This table records the formation energy and lattice thermal conductivity at 300 K calculated for 10 crystals that contain arsenic. GPAW was used with PBEsol throughout.

| crystal | formation energy (eV/atom) | lattice thermal conductivity at 300 K (W/(m K)) |
|---|---|---|
| CdAs2 (I4_122) | −0.0400 | 2.9 |
| FeAs2 (Pnnm) | −0.3436 | 38.6 |
| Al2AsP (P3m1) | −0.4933 | 46.1 |
| Al3BAs4 (P-43m) | −0.1976 | 61.7 |
| AlB3As4 (P-43m) | 0.0841 | 102.8 |
| AlB2AsP2 (I-4m2) | −0.1719 | 109.9 |
| B2BiAs (P-4m2) | 0.4758 | 141.5 |
| B3SbAsP (Imm2) | 0.0491 | 185.6 |
| B2SbAs (R3m) | 0.2243 | 292.9 |
| B3SbAs2 (P3m1) | 0.1551 | 324.0 |

In most cases, a higher lattice thermal conductivity at 300 K went with a higher formation energy. The tendency did not hold for Al2AsP and CdAs2. Al2AsP had a lattice thermal conductivity at 300 K of 46.1 W/(m K) and a formation energy of −0.4933 eV/atom, while CdAs2 had 2.9 W/(m K) and −0.0400 eV/atom, so the higher lattice thermal conductivity at 300 K came with the lower formation energy.